Calculated density, maximum zone-centre phonon frequency without LO shift and minimum optical phonon frequency of crystals that contain tungsten

Listed here are 15 crystals that contain tungsten with their density, maximum zone-centre phonon frequency without LO shift and minimum optical phonon frequency. The values were calculated with PET-OMAD-S, using UPET. The mean atomic mass requires no calculation beyond the formula itself.

| crystal | structure | mean atomic mass (u) | density (g/cm³) | max. phonon at Γ, no LO shift (cm⁻¹) | min. optical phonon at Γ (cm⁻¹) |
|---|---|---|---|---|---|
| WC | WC type | 97.9 | 15.76 | 637.3 | 626.74 |
| TaWGe | P4/nmm | 145.8 | 15.01 | 249.9 | 65.01 |
| HfPdWSi | Pmmm | 124.2 | 13.22 | 298.7 | 102.33 |
| TiRu6W | P4/mmm | 104.8 | 12.57 | 232.7 | 115.67 |
| ZrTaWC3 | P3m1 | 82.0 | 12.17 | 699.4 | 99.57 |
| TiTaW2N4 | P3m1 | 81.6 | 11.34 | 711.5 | -32.68 |
| Ti2NbW3C6 | C2/m | 67.7 | 10.97 | 704.7 | -85.51 |
| TaW3O8 | P2/m | 71.7 | 10.68 | 730.3 | 88.91 |
| NbW3Si4 | Pmm2 | 94.6 | 10.54 | 440.1 | 96.61 |
| TiAlRuW | F-43m | 89.9 | 10.11 | 331.3 | 87.99 |
| VW3Si8 | P2/m | 68.9 | 8.69 | 423.1 | 135.52 |
| HfWH2O6 | R-3 | 46.0 | 8.54 | 1311.3 | -1401.07 |
| Ta3WSi4C8 | I-4m2 | 58.4 | 8.07 | 749.1 | 78.40 |
| HfWO5 | Cm | 63.2 | 7.44 | 897.7 | 68.38 |
| W3MoO12 | Cm | 52.5 | 6.25 | 1019.5 | -54.71 |

The maximum zone-centre phonon frequency without LO shift ranges from 232.7 cm⁻¹ for TiRu6W to 1311.3 cm⁻¹ for HfWH2O6. The maximum zone-centre phonon frequency without LO shift and the mean atomic mass broadly move in opposite directions: where the former is higher, the latter is usually lower. Compared with VW3Si8, ZrTaWC3 has the higher maximum zone-centre phonon frequency without LO shift (699.4 cm⁻¹ against 423.1 cm⁻¹) and yet the higher mean atomic mass (82.0 u against 68.9 u). WC and TiAlRuW also depart from the tendency: WC has the higher maximum zone-centre phonon frequency without LO shift (637.3 cm⁻¹ against 331.3 cm⁻¹), yet its mean atomic mass of 97.9 u is higher than the 89.9 u of TiAlRuW. In the table of phonon frequencies, a negative value denotes an imaginary frequency, which indicates that the structure is not stable in this form.